The table below collects the calculated mean nearest-neighbour distance and longitudinal speed of sound of 13 crystals of space group P4/mmm, obtained with PET-MAD-S 1.6 in UPET 0.3.1.

| crystal | mean nearest-neighbour distance (Å) | longitudinal speed of sound (km/s) |
|---|---|---|
| ThSc | 3.409 | 3.17 |
| CaSnTe2 | 3.186 | 3.74 |
| CdSn2PbS4 | 2.893 | 4.00 |
| AgPt | 2.812 | 3.58 |
| In2Ru | 2.749 | 4.65 |
| RhW | 2.743 | 5.19 |
| RbCu4Te3 | 2.737 | 2.83 |
| TiNbAl6 | 2.709 | 7.64 |
| ZnPt | 2.657 | 4.17 |
| ZrHfC2 | 2.339 | 6.72 |
| TaNbB2 | 2.308 | 6.60 |
| Sc2InN3 | 2.245 | 7.99 |
| WMoO6 | 1.893 | 8.09 |

Crystals with a larger mean nearest-neighbour distance mostly have a lower longitudinal speed of sound. An exception appears with CdSn2PbS4 and RbCu4Te3. Although CdSn2PbS4 has the larger mean nearest-neighbour distance (2.893 Å against 2.737 Å), its longitudinal speed of sound of 4.00 km/s is higher than the 2.83 km/s of RbCu4Te3. RhW and ZnPt likewise run against the tendency, since RhW combines a larger mean nearest-neighbour distance (2.743 Å versus 2.657 Å for ZnPt) with a longitudinal speed of sound of 5.19 km/s, which is higher than the 4.17 km/s found for ZnPt. TiNbAl6 and ZnPt have nearly the same mean nearest-neighbour distance (2.709 Å and 2.657 Å) but clearly different longitudinal speeds of sound (7.64 km/s and 4.17 km/s). The mean nearest-neighbour distance ranges from 1.893 Å for WMoO6 to 3.409 Å for ThSc.